For 17 crystals of space group R3m that contain sulfur, rSCAN calculations in VASP yield the minimum direct gaps shown in the table. Before these runs, PBEsol relaxes each crystal structure. The calculations do not produce the mean atomic mass. The formula determines it.

```
crystal     minimum direct gap (eV)  mean atomic mass (u)
Mg2SeS                         3.34                 39.91
Mg2Zn2CdS5                     2.33                 45.21
Zn5Se2S3                       2.16                 58.10
Zn3Cd2S5                       1.95                 58.13
Zn2SeS                         2.08                 60.45
MgCdSeS                        1.89                 61.94
Sn4SeS7                        1.20                 64.85
ZnCdSeS                        1.11                 72.21
Cd7Se2S5                       1.08                 78.94
Cd2SeS                         1.16                 83.96
Hf4SeS7                        0.71                 84.78
MgPbSeS                        1.60                 85.63
GeSnTeS                        0.27                 87.75
CdHgS2                         0.55                 94.28
Cd5Te2SeS2                     0.33                 96.03
CdHgSeS                        0.20                106.01
GePbTeS                        0.68                109.87
```

Mg2SeS tops the table in minimum direct gap with 3.34 eV. CdHgSeS sits at the bottom with 0.20 eV. The mean atomic mass and the minimum direct gap mostly move in opposite directions across the table.

The trend fails for MgPbSeS against ZnCdSeS: MgPbSeS leads in mean atomic mass (85.63 u against 72.21 u), but its minimum direct gap is larger (1.60 eV against 1.11 eV). Crystals that contain magnesium, 4 in all, average 2.29 eV in minimum direct gap, against 1.04 eV for the remainder.